# Calculated minimum direct gaps of crystals of three elements

The table lists the minimum direct gaps of 9 crystals of three elements, calculated with AM05 in Elk 10.4.9. All structures were taken from prior relaxations with PBE. The mean atomic mass column followed directly from each formula and was not calculated.

| crystal | structure | mean atomic mass (u) | minimum direct gap (eV) |
|---|---|---|---|
| ScNbO4 | P-4m2 | 33.6 | 2.102 |
| ZrSiO4 | F-43m | 30.6 | 5.183 |
| Al4AsP3 | P-4m2 | 34.5 | 1.466 |
| ZrHfO4 | P-4m2 | 55.6 | 4.277 |
| Mn2BiCl | P-6m2 | 88.6 | 0.188 |
| KMgF3 | cubic perovskite | 24.1 | 7.321 |
| Sc2InN3 | P-3m1 | 41.1 | 1.037 |
| NbAlFe2 | Heusler | 57.9 | 0.242 |
| HfTiS4 | P-4m2 | 59.1 | 0.304 |

The mean atomic mass mostly fell as the minimum direct gap rose across the table. ZrHfO4 and Al4AsP3 went against this tendency. ZrHfO4 had the larger minimum direct gap (4.277 eV against 1.466 eV), yet its mean atomic mass (55.6 u) was higher than that of Al4AsP3 (34.5 u). Of all entries, KMgF3 gave the largest minimum direct gap (7.321 eV) and Mn2BiCl the smallest (0.188 eV).